Table of density and volume per atom for crystals of space group P2/c

Calculations with PET-OMAD-S in UPET 0.3.1 gave the density and volume per atom of 17 crystals of space group P2/c, which the table reports. The column of mean atomic mass is derived from the formula alone.

| crystal | density (g/cm³) | volume per atom (Å³) | mean atomic mass (u) |
|---|---|---|---|
| SiGeO4 | 5.397 | 8.446 | 27.5 |
| YScAlN3 | 4.975 | 11.286 | 33.8 |
| Mg2ZnSi2 | 3.050 | 18.527 | 34.0 |
| ZnMoO4 | 5.750 | 10.845 | 37.6 |
| Sc3InN4 | 5.526 | 11.484 | 38.2 |
| Ti2Si3Ge | 4.920 | 14.209 | 42.1 |
| GeSnO4 | 6.718 | 10.519 | 42.6 |
| Al3Ag | 4.813 | 16.285 | 47.2 |
| LuNbO4 | 7.567 | 12.137 | 55.3 |
| TiTaSi4 | 6.711 | 14.069 | 56.9 |
| LuTaO4 | 9.324 | 12.464 | 70.0 |
| ZnWSe4 | 7.157 | 21.851 | 94.2 |
| GeSn | 7.020 | 22.630 | 95.7 |
| AuPdSn8 | 8.622 | 24.133 | 125.3 |
| In2AuSb2 | 9.056 | 24.577 | 134.0 |
| Ta2Pd5Ir5 | 17.495 | 14.673 | 154.6 |
| ZnPdPb8 | 10.992 | 27.637 | 182.9 |

ZnPdPb8 shows the largest volume per atom in the table, 27.637 Å³. The smallest volume per atom, 8.446 Å³, belongs to SiGeO4. As a tendency, the crystals with the higher mean atomic masses also have the larger volumes per atom. Compared with Mg2ZnSi2, LuNbO4 has a higher mean atomic mass (55.3 u against 34.0 u) but a volume per atom that is smaller (12.137 Å³ against 18.527 Å³). This pair runs against the tendency. Averaged over the 5 crystals that contain oxygen, the volume per atom is 10.882 Å³. For the remaining crystals it is 18.447 Å³.